The table lists the density and mean nearest-neighbour distance of 9 crystals that contain selenium, calculated with optB88-vdW in CP2K 2026.2. The mean atomic mass is fixed by the formula and does not depend on the calculations.

<table>
<tr><th>crystal</th><th>structure</th><th>mean atomic mass (u)</th><th>density (g/cm³)</th><th>mean nearest-neighbour distance (Å)</th></tr>
<tr><td>ZrHfSe4</td><td>P2/m</td><td>97.60</td><td>6.3</td><td>2.69</td></tr>
<tr><td>Mo2TeSe</td><td>P3m1</td><td>99.62</td><td>8.0</td><td>2.64</td></tr>
<tr><td>HfSnSe2S2</td><td>Cm</td><td>86.54</td><td>5.6</td><td>2.60</td></tr>
<tr><td>PtSn2Se3S3</td><td>Cm</td><td>85.07</td><td>6.0</td><td>2.57</td></tr>
<tr><td>Y2GaInSe6</td><td>P-3m1</td><td>83.62</td><td>4.7</td><td>2.79</td></tr>
<tr><td>Sc2TeSe</td><td>P3m1</td><td>74.12</td><td>4.9</td><td>2.80</td></tr>
<tr><td>SnSeS</td><td>P3m1</td><td>76.58</td><td>5.0</td><td>2.70</td></tr>
<tr><td>HfSn3Se3S5</td><td>Pm</td><td>77.65</td><td>5.2</td><td>2.63</td></tr>
<tr><td>W4Te3Se2S3</td><td>Pm</td><td>114.36</td><td>8.0</td><td>2.56</td></tr>
</table>

The 3 crystals that contain tellurium have a mean density of 7.0 g/cm³, against 5.5 g/cm³ for the others. As a tendency, a higher density goes with a higher mean atomic mass. For SnSeS and Y2GaInSe6 the order is different: SnSeS has the higher density (5.0 g/cm³ versus 4.7 g/cm³), while its mean atomic mass (76.58 u) is lower than that of Y2GaInSe6 (83.62 u). Although the atoms of Y2GaInSe6 are heavier, each occupies 29.85 Å³, against 25.49 Å³ in SnSeS. Since density is mean atomic mass divided by volume per atom, that makes Y2GaInSe6 the less dense.